Computed transverse speed of sound, Young's modulus and bulk modulus for a set of crystals of space group C2/m

The table lists the transverse speed of sound, Young's modulus and bulk modulus of 16 crystals of space group C2/m, calculated with MACE-MPA-0 in MACE.

```
crystal    transverse speed of sound (km/s)  Young's modulus (GPa)  bulk modulus (GPa)
Ti4CrMoN6                              4.32                 302.28               253.0
MgNb2O6                                3.15                 113.37               100.8
BaSrAl8                                2.97                  72.09                54.7
Li2ScSbS4                              2.85                  68.17                49.6
Mg5ZnSe6                               2.95                  96.30                62.9
ZrHfTi4N6                              4.26                 335.21               252.8
Zr3Nb2O10                              3.71                 229.69               249.9
HfTi2SiO8                              4.53                 298.16               215.4
Zr7HfN8                                4.02                 329.01               252.9
Ni3Cu2Sn2                              1.50                  49.97                85.1
Nb2Mo3                                 2.98                 228.39               269.0
Ba2SrCa15                              1.89                  18.37                15.7
GeSn3O8                                3.78                 238.55               181.6
CoPt                                   2.34                 228.97               236.0
CuAu5Sn6                               1.26                  46.30                73.2
NbAs2                                  3.19                 192.35               141.2
```

The tendency is clear but not strict: a higher bulk modulus usually means a higher Young's modulus. An exception: Nb2Mo3, with bulk modulus 269.0 GPa, has a Young's modulus of 228.39 GPa, while HfTi2SiO8, with bulk modulus 215.4 GPa, has 298.16 GPa. So Nb2Mo3 has the higher bulk modulus, but its Young's modulus is lower. Likewise, Ti4CrMoN6 and ZrHfTi4N6 do not follow the trend. Of the two, Ti4CrMoN6 has the higher bulk modulus (253.0 GPa against 252.8 GPa), while its Young's modulus, 302.28 GPa, is lower than the 335.21 GPa of ZrHfTi4N6. Bulk modulus ranges from 15.7 GPa for Ba2SrCa15 to 269.0 GPa for Nb2Mo3.